**A table of formation energy, band gap and mean nearest-neighbour distance for crystals of space group C2/m that contain oxygen**

The table gives calculated formation energy, band gap and mean nearest-neighbour distance for 17 crystals of space group C2/m that contain oxygen. The calculations were done in SIESTA 5.4.2 at the AM05 level.

```
crystal     formation energy (eV/atom)  band gap (eV)  mean nearest-neighbour distance (Å)
Hf5C5O2                          −1.32          0.000                                 1.93
Hf5As5O2                         −1.41          0.000                                 2.38
TiTa2NbO8                        −2.83          0.000                                 2.01
Hf5N5O2                          −2.33          0.000                                 2.16
Hf5P5O2                          −1.59          0.000                                 2.33
V2Mn2O7                          −2.15          0.146                                 1.80
Li3Hg2SbO6                       −1.33          0.720                                 2.12
AgBiO2                           −0.69          0.951                                 2.10
AgAsO2                           −0.60          1.776                                 1.94
Li3Zn2SbO6                       −1.71          2.393                                 2.08
YSc2Cu3O6                        −2.37          2.454                                 1.91
Hf2In2O7                         −2.52          2.632                                 1.99
LaTaO4                           −3.19          3.605                                 2.00
YTaO4                            −3.27          3.735                                 1.97
Sc2Si2O7                         −3.18          4.401                                 1.72
Y2Hf2O7                          −3.57          4.546                                 2.01
Y2Si2O7                          −3.24          4.965                                 1.75
```

Looking at the formation energy, the two ends are AgAsO2 (−0.60 eV/atom) and Y2Hf2O7 (−3.57 eV/atom). In general, the formation energy goes down as the band gap goes up, although not in every case. This does not hold for AgAsO2 and TiTa2NbO8, though: the band gap of AgAsO2 is larger (1.776 eV compared with 0.000 eV), yet its formation energy is higher than that of TiTa2NbO8 (−0.60 eV/atom compared with −2.83 eV/atom). On average, the formation energy is −3.11 eV/atom for the 4 crystals that contain yttrium and −1.91 eV/atom for the rest. The formation energy rises steadily along Hf5N5O2 −2.33 eV/atom, Hf5P5O2 −1.59 eV/atom, Hf5As5O2 −1.41 eV/atom, where one element moves down its group of the periodic table. In general, AM05 gives band gaps that are smaller than what is measured.